# Calculated maximum atomic spin moment and maximum gap near the Fermi level for point defects in crystals that contain tellurium

The maximum atomic spin moment and maximum gap near the Fermi level shown for these 7 point defects in crystals that contain tellurium come from r2SCAN calculations run in the unnamed plane-wave code. The geometries used here had been relaxed with PBEsol.

| crystal | crystal structure | defect | max. spin moment of an atom (μB) | max. gap near the Fermi level (eV) |
|---|---|---|---|---|
| CsGdCdTe3 | Cmcm | Sb-doped, cell of 36 atoms | 7.02 | 1.2 |
| In7Te10 | R32 | In vacancy (site 3 of 3), cell of 33 atoms | 0.11 | 1.1 |
| GeBi2Te4 | – | Cd-doped, sheet, cell of 28 atoms | 0.08 | 1.0 |
| KInTe2 | I4/mcm | Ti-doped, cell of 32 atoms | 0.84 | 0.8 |
| Cd2TeS | P3m1 | Mn-doped, +3% biaxial strain in the (0001) plane, cell of 36 atoms | 4.32 | 0.6 |
| Ni3TeO6 | R3 | N-doped, cell of 40 atoms | 1.65 | 0.5 |
| Na2Cu2TeO6 | C2/m | V-doped, cell of 44 atoms | 0.65 | 0.4 |

Across these crystals, the maximum gap near the Fermi level gives no clear guide to the maximum atomic spin moment. At 1.2 eV, the maximum gap near the Fermi level of Sb-doped CsGdCdTe3 is the largest in the table. That of V-doped Na2Cu2TeO6, at 0.4 eV, is the smallest.